For 6 crystals of space group R-3m that contain bromine, the table lists lattice parameter a, maximum zone-centre phonon frequency without LO shift and elastic constant C11 as calculated at the PET-OMAD-S level in UPET.

<table>
<tr><th>crystal</th><th>a (Å)</th><th>max. phonon at Γ, no LO shift (cm⁻¹)</th><th>C11 (GPa)</th></tr>
<tr><td>Ba2CuBrO2</td><td>4.28</td><td>639.71</td><td>67.6</td></tr>
<tr><td>Na4TlBrCl4</td><td>4.08</td><td>226.05</td><td>36.7</td></tr>
<tr><td>K4PBr</td><td>5.56</td><td>216.13</td><td>22.5</td></tr>
<tr><td>Ca2AsBr</td><td>4.26</td><td>231.22</td><td>66.2</td></tr>
<tr><td>Ca2PBr</td><td>4.18</td><td>262.61</td><td>77.6</td></tr>
<tr><td>K5Br2Cl3</td><td>4.49</td><td>183.89</td><td>28.8</td></tr>
</table>

Crystals with a higher elastic constant C11 mostly have a higher maximum zone-centre phonon frequency without LO shift as well. Ca2PBr goes against this. Its elastic constant C11 is higher than that of Ba2CuBrO2 (77.6 GPa against 67.6 GPa), yet its maximum zone-centre phonon frequency without LO shift is lower (262.61 cm⁻¹ against 639.71 cm⁻¹). I find the largest value of maximum zone-centre phonon frequency without LO shift for Ba2CuBrO2, 639.71 cm⁻¹, and the smallest for K5Br2Cl3, 183.89 cm⁻¹.